For this table we calculated the lattice parameter b, band gap, formation energy and density of 10 crystals of space group Cm that contain phosphorus, using revPBE+D3(BJ) as implemented in CP2K 2026.2.

<table>
<tr><th>crystal</th><th>b (Å)</th><th>band gap (eV)</th><th>formation energy (eV/atom)</th><th>density (g/cm³)</th></tr>
<tr><td>Ge2SnPbAs2P2</td><td>3.75</td><td>0.000</td><td>0.02</td><td>6.77</td></tr>
<tr><td>GeSnAsP</td><td>3.74</td><td>0.000</td><td>-0.02</td><td>6.04</td></tr>
<tr><td>GaIn2Sb2P</td><td>4.36</td><td>0.000</td><td>-0.08</td><td>5.44</td></tr>
<tr><td>AlGaIn4As2P4</td><td>4.09</td><td>0.732</td><td>-0.24</td><td>4.72</td></tr>
<tr><td>AlIn2AsP2</td><td>4.08</td><td>1.038</td><td>-0.26</td><td>4.50</td></tr>
<tr><td>GaInP2</td><td>3.98</td><td>1.056</td><td>-0.29</td><td>4.54</td></tr>
<tr><td>Ga2AsP</td><td>3.91</td><td>1.069</td><td>-0.34</td><td>4.79</td></tr>
<tr><td>AlGa3In2P6</td><td>3.93</td><td>1.382</td><td>-0.34</td><td>4.17</td></tr>
<tr><td>GaAlP2</td><td>3.83</td><td>1.695</td><td>-0.50</td><td>3.32</td></tr>
<tr><td>Al6As2PN3</td><td>3.47</td><td>0.291</td><td>-0.68</td><td>3.61</td></tr>
</table>

- Crystals with a higher density tend to have a higher formation energy as well, though not in every case.
- One exception is Ga2AsP. Its density is higher than that of AlIn2AsP2 (4.79 g/cm³ against 4.50 g/cm³), yet its formation energy is lower (-0.34 eV/atom against -0.26 eV/atom).
- Of all entries, GaAlP2 has the lowest density and Ge2SnPbAs2P2 the highest, at 3.32 g/cm³ and 6.77 g/cm³ respectively.